### Crystals that contain nickel, with calculated volume per atom, maximum atomic spin moment and formation energy

Listed here are 13 crystals that contain nickel together with their volume per atom, maximum atomic spin moment and formation energy. The values were computed with PBE+U in VASP 6.6.1. Calculations of this kind do not show whether all of these crystals can be made, and some of them exist only on paper.

| crystal | structure | volume per atom (Å³) | max. spin moment of an atom (μB) | formation energy (eV/atom) |
|---|---|---|---|---|
| LiNiAg2O3 | P1 | 13.4 | 1.3 | -0.823 |
| V3NiCu2O8 | C2/m | 10.9 | 1.8 | -1.872 |
| Li2V3NiO8 | P31c | 10.4 | 1.8 | -2.305 |
| ZnNiGeO4 | Pnma | 11.3 | 1.8 | -1.760 |
| LiCdNi2F7 | Imma | 12.2 | 1.8 | -2.500 |
| BaNiC2O6 | C2/m | 12.5 | 1.8 | -2.151 |
| CsGaNiF6 | Imma | 15.8 | 1.8 | -2.842 |
| CrIn2NiO6 | P2_1/c | 10.9 | 2.2 | -1.791 |
| KCr4Ni3O12 | Im-3 | 10.1 | 2.7 | -1.668 |
| CoNiF5 | C2/c | 12.5 | 3.2 | -2.207 |
| BaMnNiF7 | C2 | 13.7 | 3.8 | -3.087 |
| FeCo3Ni8O16 | R3m | 10.2 | 4.2 | -1.236 |
| GdAl9Ni | P6_3/mmc | 17.6 | 7.0 | -0.250 |

The values of the formation energy and of the volume per atom appear unrelated in this table. Of all entries, GdAl9Ni has the highest formation energy (-0.250 eV/atom) and BaMnNiF7 the lowest (-3.087 eV/atom). For the 4 entries that contain fluorine, the mean formation energy comes to -2.659 eV/atom. The rest of the table averages -1.540 eV/atom.